For this report, the electron affinity and minimum direct gap of 6 films that contain fluorine were calculated with PBEsol using VASP, and the results are collected in the following table.

```
crystal	crystal structure	film	electron affinity (eV)	minimum direct gap (eV)
Cs2HF(11-20)	R-3m	4.3 Å	0.63	2.518
BaIF(100)	P4/nmm	13.8 Å	1.42	3.758
PbF2(001)	P4_12_12	8.0 Å	2.02	4.625
LuF3(0001)	P-3c1	6.8 Å	2.10	6.864
SrCdF4(11-20)	R-3m	5.9 Å	2.62	4.107
Li3Al3Cl2F10(110)	–	9 Å, Cl at the surface	2.87	5.290
```

Of all the crystals in the table, Li3Al3Cl2F10(110) has the largest electron affinity at 2.87 eV, while Cs2HF(11-20) has the smallest electron affinity at 0.63 eV. The electron affinity and the minimum direct gap appear to be linked, since a larger electron affinity generally comes with a larger minimum direct gap in this set. When SrCdF4(11-20) and PbF2(001) are compared, the tendency is reversed: SrCdF4(11-20) has the larger electron affinity, 2.62 eV against 2.02 eV, yet its minimum direct gap is smaller, 4.107 eV against 4.625 eV.